VASP calculations with rev-vdW-DF2 gave the maximum zone-centre phonon frequency without LO shift and formation energy of the 11 crystals that contain boron set out in the table.

<table>
<tr><th>crystal</th><th>structure</th><th>max. phonon at Γ, no LO shift (cm⁻¹)</th><th>formation energy (eV/atom)</th></tr>
<tr><td>BSbAs2</td><td>P-3m1</td><td>770.41</td><td>0.2643</td></tr>
<tr><td>BSbP2</td><td>P-3m1</td><td>780.62</td><td>0.0448</td></tr>
<tr><td>AlBAsN</td><td>R3m</td><td>842.66</td><td>-0.6360</td></tr>
<tr><td>B2SeC</td><td>P3m1</td><td>952.45</td><td>0.2518</td></tr>
<tr><td>BS</td><td>R-3m</td><td>1030.78</td><td>-0.5179</td></tr>
<tr><td>InB2N3</td><td>P6_3/mcm</td><td>1137.57</td><td>-0.5726</td></tr>
<tr><td>AlB2N3</td><td>R-3c</td><td>1180.90</td><td>-1.1446</td></tr>
<tr><td>AlBN2</td><td>Pmmn</td><td>1226.55</td><td>-0.9861</td></tr>
<tr><td>GaBN2</td><td>Pmma</td><td>1273.87</td><td>-0.5049</td></tr>
<tr><td>BN</td><td>Fmm2</td><td>1341.83</td><td>-1.3653</td></tr>
<tr><td>BN</td><td>P6_3/mmc</td><td>1345.59</td><td>-1.3652</td></tr>
</table>

The formation energy is highest for BSbAs2 (0.2643 eV/atom) and lowest for BN (Fmm2) (-1.3653 eV/atom). On the whole, crystals with a higher formation energy have a lower maximum zone-centre phonon frequency without LO shift. The tendency is not without exceptions. GaBN2 goes against this: its formation energy is higher than that of AlBAsN (-0.5049 eV/atom against -0.6360 eV/atom), yet its maximum zone-centre phonon frequency without LO shift is higher (1273.87 cm⁻¹ against 842.66 cm⁻¹). Mean formation energy: -0.9392 eV/atom for the 7 crystals that contain nitrogen, 0.0107 eV/atom for all the others.